## Computed mean nearest-neighbour distance and density of selected crystals of three elements

The table below gives the mean nearest-neighbour distance and density of 11 crystals of three elements, which I calculated with rigid-ion Morse in LAMMPS. The mean atomic mass column comes from the formula alone, not from the calculations.

| crystal | structure | mean nearest-neighbour distance (Å) | mean atomic mass (u) | density (g/cm³) |
|---|---|---|---|---|
| MgZn3O4 | P4/mmm | 2.0818 | 35.56 | 6.4 |
| ZnSiO3 | Pnma | 1.8599 | 28.29 | 5.5 |
| Sr3CaO4 | Pm-3m | 2.5300 | 45.87 | 4.7 |
| TiGe3O8 | Immm | 1.9007 | 32.81 | 5.6 |
| CaSnO3 | Pnma | 2.1090 | 41.36 | 5.6 |
| ZrZnO3 | I4/mcm | 2.1346 | 40.92 | 5.3 |
| MnSnO3 | R-3 | 2.0429 | 44.33 | 6.1 |
| Si3GeO8 | Fmm2 | 1.6155 | 23.74 | 2.1 |
| SiGe3O8 | P3m1 | 1.6704 | 31.16 | 2.6 |
| Si3GeO8 | C2/m | 1.8270 | 23.74 | 4.6 |
| ZrSi3O8 | P3 | 1.6390 | 25.29 | 2.2 |

As a rule, a higher mean atomic mass goes with a larger mean nearest-neighbour distance in this table, with some exceptions. MnSnO3 goes against this. Its mean atomic mass is higher than that of ZrZnO3 (44.33 u against 40.92 u), yet its mean nearest-neighbour distance is smaller (2.0429 Å against 2.1346 Å). Sr3CaO4 has the largest mean nearest-neighbour distance in the table, at 2.5300 Å, and Si3GeO8 (Fmm2) the smallest, at 1.6155 Å.